**Results for crystals that contain lutetium: minimum direct gaps**

For 9 crystals that contain lutetium, the minimum direct gaps were calculated in GPAW with PBE, and the table collects the results. Structural relaxation had been done separately, with LDA. The mean atomic mass was derived from the formula rather than computed.

```
crystal    structure  mean atomic mass (u)  minimum direct gap (eV)
Lu2ScGaO6      P-6m2                 56.06                     2.97
LuYTa2O8          P2                 62.81                     4.40
Li2LuCl5        I4/m                 45.76                     4.95
LuTaSi2O8      I-4m2                 45.01                     3.79
LuZn3As2P      P-6m2                 78.85                     0.85
LuTaO4         I-4m2                 69.99                     2.88
LuAlO3           R-3                 49.99                     4.99
LaLuAl2O6        R32                 46.38                     5.05
Lu2GaBiO6      P-6m2                 72.46                     2.96
```

On the whole, the mean atomic mass fell as the minimum direct gap rose, though not in every case. One exception was LuAlO3: its minimum direct gap was larger than that of LuTaSi2O8 (4.99 eV against 3.79 eV), yet its mean atomic mass was higher (49.99 u against 45.01 u). With almost equal minimum direct gap (2.97 eV for Lu2ScGaO6, 2.96 eV for Lu2GaBiO6), the two differed clearly in mean atomic mass, at 56.06 u and 72.46 u.